# Crystals of two elements and their formation energy, minimum optical phonon frequency, shear modulus and maximum zone-centre phonon frequency without LO shift

So far, 14 crystals of two elements have been calculated with WC in SIESTA 5.4.2, and their formation energy, minimum optical phonon frequency, shear modulus and maximum zone-centre phonon frequency without LO shift are listed in the table.

\begin{tabular}{lrrrr}
\hline
crystal & formation energy (eV/atom) & min. optical phonon at Γ (cm⁻¹) & shear modulus (GPa) & max. phonon at Γ, no LO shift (cm⁻¹) \\
\hline
SnO2 (rutile) & -1.7035 & 51.3 & 76 & 721.9 \\
Li3Cu (Cu3Au type) & 0.0835 & 190.1 & 13 & 456.6 \\
Li2Lu (cubic Laves) & 0.1551 & 86.2 & 15 & 452.2 \\
SrSi2 (CdI2 type) & -0.4787 & 155.6 & 35 & 414.0 \\
Li2La (cubic Laves) & 0.1133 & 63.5 & 7 & 373.2 \\
Si3Bi4 (P-43m) & 0.3178 & 37.9 & 18 & 327.5 \\
AlSb (wurtzite) & -0.1379 & 45.2 & 29 & 322.1 \\
TiCu3 (Fm-3m) & -0.0840 & 179.4 & 55 & 279.8 \\
LuMg2 (P6\_3/mmc) & 0.0417 & 33.7 & 13 & 232.9 \\
GaSb (wurtzite) & -0.1132 & 37.2 & 29 & 227.3 \\
CuSn4 (Ccce) & 0.0071 & 40.0 & 19 & 168.2 \\
Zn2Ge (antifluorite) & 0.1738 & 164.1 & 18 & 168.1 \\
GeTe (R3m) & -0.1220 & 78.3 & 38 & 122.9 \\
In3Pb (Cmmm) & 0.0014 & 24.9 & 4 & 107.3 \\
\hline
\end{tabular}

For shear modulus, the range runs from 4 GPa for In3Pb up to 76 GPa for SnO2. In general, the shear modulus is lower where the formation energy is higher, with some exceptions. The trend does not hold for Si3Bi4 and In3Pb. Although Si3Bi4 has the higher formation energy (0.3178 eV/atom against 0.0014 eV/atom), its shear modulus is higher: 18 GPa against 4 GPa. On average, the shear modulus comes to 12 GPa for the 3 crystals that contain lithium, against 30 GPa for the rest.